# Crystals of space group R3c that contain oxygen: formation energy and lattice parameter a

Below are the formation energy and lattice parameter a of 10 crystals of space group R3c that contain oxygen. The values are results of LDA calculations carried out with VASP 6.6.1.

| crystal | formation energy (eV/atom) | a (Å) |
|---|---|---|
| YScO3 | −3.958 | 5.500 |
| LuGaO3 | −3.051 | 5.295 |
| TiVO3 | −3.017 | 4.883 |
| LiNbO3 | −2.957 | 5.072 |
| NaNbO3 | −2.882 | 5.422 |
| AlInO3 | −2.669 | 5.110 |
| TiGaO3 | −2.654 | 5.048 |
| TiFeO3 | −2.506 | 4.981 |
| TiRuO3 | −2.422 | 4.730 |
| TiIrO3 | −2.024 | 4.822 |

The lattice parameter a ranges from 4.730 Å for TiRuO3 to 5.500 Å for YScO3. The lattice parameter a and the formation energy tend to change in opposite directions: crystals with a larger lattice parameter a mostly have a lower formation energy. The trend is broken by AlInO3 and TiVO3. With 5.110 Å, AlInO3 has a larger lattice parameter a than TiVO3 with 4.883 Å, but the formation energy of AlInO3 (−2.669 eV/atom) is higher than that of TiVO3 (−3.017 eV/atom).